Calculated minimum direct gaps for crystals with the zinc-blende structure

We calculated the minimum direct gaps for 7 crystals with the zinc-blende structure, using r2SCAN in GPAW 26.7.0, and collected the results in the table that follows. The crystal structures were relaxed beforehand with PBEsol, and these calculations start from those structures. Unlike the other columns, the mean atomic mass follows from the formula alone.

\begin{tabular}{lrr}
\hline
crystal & mean atomic mass (u) & minimum direct gap (eV) \\
\hline
CuBr & 71.7 & 0.92 \\
CuCl & 49.5 & 1.00 \\
GaN & 41.9 & 2.35 \\
ZnS & 48.7 & 2.79 \\
BAs & 42.9 & 3.46 \\
AlN & 20.5 & 4.88 \\
BN & 12.4 & 9.58 \\
\hline
\end{tabular}

Looking across the table, a larger minimum direct gap tends to come with a lower mean atomic mass. An exception is ZnS: its minimum direct gap is larger than that of GaN (2.79 eV against 2.35 eV), yet its mean atomic mass is higher (48.7 u against 41.9 u). BN comes out with the largest minimum direct gap in the table, 9.58 eV, while CuBr has the smallest, 0.92 eV.